I used MACE with MACE-MPA-0+D3(BJ) to calculate the outward shift of the neighbours, maximum shift of a host atom and defect formation energy of the 7 point defects in crystals that contain indium in this table.

\begin{tabular}{lrrrrr}
\hline
crystal & crystal structure & defect & mean outward shift of neighbours (Å) & max. shift of a host atom (Å) & defect formation energy (eV) \\
\hline
In2SbAs & P3m1 & In-on-Sb antisite, +1\% biaxial strain in the (0001) plane, cell of 36 atoms & 0.0 & 0.031 & 1.0 \\
GaIn4As5 & R3m & Ga-on-In antisite (site 3 of 4), cell of 30 atoms & -0.1 & 0.167 & -0.2 \\
GaIn3N4 & P3m1 & N vacancy (site 2 of 4), cell of 31 atoms & -0.1 & 0.147 & 1.2 \\
Ga2In2TeSe3 & P3m1 & In-on-Te antisite, cell of 32 atoms & -0.3 & 0.324 & 1.2 \\
Al2In2Sb3As & Pm & Al vacancy (site 1 of 4), cell of 31 atoms & -0.3 & 0.392 & 1.4 \\
AlInSbP & Pmm2 & P vacancy, cell of 31 atoms & -0.4 & 0.723 & 2.0 \\
Ga3InSe4 & P3m1 & Ga vacancy (site 2 of 3), cell of 31 atoms & -0.6 & 1.209 & 2.0 \\
\hline
\end{tabular}

Of all entries, the In-on-Sb antisite in In2SbAs comes out with the largest outward shift of the neighbours (0.0 Å). The smallest outward shift of the neighbours is that of the Ga vacancy in Ga3InSe4, at -0.6 Å. Sorting by outward shift of the neighbours roughly reverses the order by maximum shift of a host atom, since larger outward shifts of the neighbours tend to come with smaller maximum shifts of a host atom. Mean outward shift of the neighbours: -0.1 Å for the 3 crystals that contain arsenic, -0.3 Å for the others. For these energies the defects are neutral, and atoms are added or removed by exchange with the pure elements.